Calculations with MACE-MPA-0 in MACE 0.3.16 have given us the volume per atom and density of 13 crystals of space group Imm2, which are set out in the table below. Unlike the other columns, the mean atomic mass was not calculated but taken from the formula of each crystal.

```
crystal     mean atomic mass (u)  volume per atom (Å³)  density (g/cm³)
CdHg2Se2S                    117                29.433            6.616
GaIn2SbAs2                    95                29.809            5.301
TiTaVGe3                      83                16.752            8.221
Hf2TiCN2                      74                11.258           10.936
Nb2AsP                        73                16.500            7.339
ZrHf2Nb2N5                    70                11.583           10.093
ZrHfMoN3                      68                12.028            9.381
Ti2VW3N6                      65                 9.597           11.279
Si3Sn2                        64                25.833            4.135
Ge5C                          63                18.687            5.556
ZrHf2TiO8                     52                12.366            6.983
Al2GaP3                       36                20.783            2.885
Al3AsN2                       31                13.652            3.728
```

Among these crystals, GaIn2SbAs2 has the largest volume per atom, at 29.809 Å³, while Ti2VW3N6 has the smallest, at 9.597 Å³. The table suggests that a larger volume per atom goes, more often than not, with a lower density. This tendency does not hold everywhere. CdHg2Se2S has a larger volume per atom than Al3AsN2 (29.433 Å³ against 13.652 Å³), yet its density of 6.616 g/cm³ is higher than the 3.728 g/cm³ of Al3AsN2. The comparison between CdHg2Se2S and Al3AsN2 is decided by atomic mass. The atoms of CdHg2Se2S occupy more volume, but with a mean mass of 117 u against 31 u they are heavy enough that CdHg2Se2S ends up the denser crystal, since density is the mean atomic mass divided by the volume per atom. The comparison of GaIn2SbAs2 with Al2GaP3 also runs against the trend, since GaIn2SbAs2 reaches a larger volume per atom (29.809 Å³ versus 20.783 Å³) but its density (5.301 g/cm³) is higher than that of Al2GaP3 (2.885 g/cm³). Although GaIn2SbAs2 has the larger volume per atom, it is the denser of the two because its atoms are heavier on average, with a mean atomic mass of 95 u against 36 u for Al2GaP3. Since density is the mean atomic mass divided by the volume per atom, this difference in mass accounts for the result. On average, the volume per atom is 11.624 Å³ among the 5 crystals that contain nitrogen, compared with 21.270 Å³ among the rest of the table.